Using r2SCAN in the unnamed plane-wave code, work function and density of states near the Fermi level were calculated for 17 films with (110) faces, and the table gives the results. All structures come from an earlier relaxation with PBEsol, a different method.

| crystal | crystal structure | film | work function (eV) | DOS within 0.2 eV of the Fermi level (states/eV per atom) |
|---|---|---|---|---|
| MnFePdSi(110) | F-43m | 4.1 Å | 4.260 | 0.58 |
| Ta5As4(110) | I4/m | 6.9 Å | 3.929 | 0.42 |
| AgAu5(110) | – | 8 Å, Au at the surface | 4.804 | 0.29 |
| NbNiSi(110) | half-Heusler | 9.9 Å | 4.643 | 0.36 |
| NiPd(110) | P4/mmm | 7.5 Å | 4.862 | 1.20 |
| ReMoTe2S2(110) | Imm2 | 15.1 Å | 4.784 | 0.28 |
| AlCoCu(110) | I4mm | 10.0 Å | 4.795 | 0.57 |
| Al2NiRu(110) | P4/mmm | 8.4 Å | 4.839 | 0.48 |
| PdSe2(110) | Pa-3 | 6.7 Å | 5.064 | 0.57 |
| Zn2NiPt(110) | Pmmm | 8.6 Å | 4.921 | 0.38 |
| CoRuSi4(110) | C2/m | 3.6 Å | 4.684 | 0.60 |
| ScVSi4(110) | F222 | 4.1 Å | 3.682 | 0.49 |
| V5S4(110) | I4/m | 18.8 Å | 3.551 | 0.73 |
| Th3B2C3(110) | P2/m | 10.4 Å | 2.537 | 0.30 |
| Zr2CN(110) | P4/mmm | 4.6 Å | 2.331 | 0.34 |
| CoCu2(110) | I4/mmm | 6.9 Å | 4.506 | 0.55 |
| Nb5CN4(110) | I4/m | 4.9 Å | 3.362 | 0.45 |

The work function does not follow the density of states near the Fermi level in any clear way across these crystals. Taking the 3 crystals that contain carbon as one group, their mean work function is 2.743 eV, against 4.523 eV for the rest. With 5.064 eV, PdSe2(110) has the largest work function in the table, while Zr2CN(110) has the smallest, 2.331 eV.